The following volume per atom and density of 14 crystals that contain aluminium come from calculations I ran in SevenNet with SevenNet-0. The mean atomic mass is not a calculated result but follows directly from the formula.

```
crystal	structure	volume per atom (Å³)	density (g/cm³)	mean atomic mass (u)
GaAl3N4	P-43m	10.91	3.9	26
AlGa	CsCl type	17.60	4.6	48
Al5In3N8	Pm	12.55	4.9	37
Al5NiCu4	C2/m	13.74	5.4	45
AlGaCd2As2S2	Pm	24.59	4.5	67
AlH3	Pnnm	9.80	1.3	8
Al2B2SbP3	Cm	17.46	3.5	36
Al2CuAgTe4	P1	29.88	5.1	92
AlCu2BS4	I-4	16.37	3.7	37
Al2B3N5	R3m	7.77	3.3	16
Zr3Hf2AlN6	C2	11.66	8.8	62
InAlN2	C2/m	10.99	6.4	42
Sc2AlGaN4	P2/m	10.41	4.8	30
Al2InBSb4	Pmm2	27.90	5.0	83
```

Where the mean atomic mass is higher, the volume per atom tends to be larger too. Zr3Hf2AlN6 and Al2B2SbP3 go against this: Zr3Hf2AlN6 has the higher mean atomic mass of the two (62 u against 36 u), yet its volume per atom is smaller (11.66 Å³ against 17.46 Å³).